Listed here are 15 point defects in crystals that contain magnesium with their maximum gap near the Fermi level and change in volume per atom, calculated at the PBEsol level using VASP.

```
crystal      crystal structure                                                                 defect  max. gap near the Fermi level (eV)  change in volume (%)
MgZnO2                    P3m1                                             La-doped, cell of 32 atoms                                1.31                 5.352
MgAl2C2                  P-3m1                                             Pb-doped, cell of 30 atoms                                0.99                 5.141
MgSiN2                    P3m1                                              S-doped, cell of 36 atoms                                1.24                 4.988
MgZnCd2O4                   Pm                                                               6.25% As                                0.37                 4.013
MgAlInO4                   R3m                                             Ti-doped, cell of 28 atoms                                2.58                 2.624
MgCd2SeS2                   Cm  Cl-doped, −2.4% biaxial strain in the (11-20) plane, cell of 24 atoms                                0.77                 1.796
MgAl2Se2S2              I4_1md                                                                 25% Cl                                1.56                 1.778
Mg6SbPN2                P4/mmm                                                                  25% O                                1.01                 1.032
Mg3Zn2O5                  R-3m                                             Al-doped, cell of 40 atoms                                2.29                 0.622
Mg2Cd4TeSe5               P3m1                                             Al-doped, cell of 48 atoms                                0.35                 0.048
Mg5ZnO6                   C2/m                                                                 20% Cu                                1.53                -0.032
MgGeN2                    P3m1     Fe-doped, +2% biaxial strain in the (0001) plane, cell of 36 atoms                                0.23                -0.827
MgCdS2O8                  Amm2                                                                6.25% N                                2.72                -1.696
MgTe                  wurtzite                                              P-doped, cell of 36 atoms                                2.35                -1.728
MgGeO3                      Cm                                             Si-doped, cell of 30 atoms                                0.35                -2.144
```

Of the crystals in the table, MgCdS2O8 with 6.25% N has the largest maximum gap near the Fermi level (2.72 eV) and Fe-doped MgGeN2 the smallest (0.23 eV). I find no clear connection between the maximum gap near the Fermi level and the change in volume per atom of these crystals.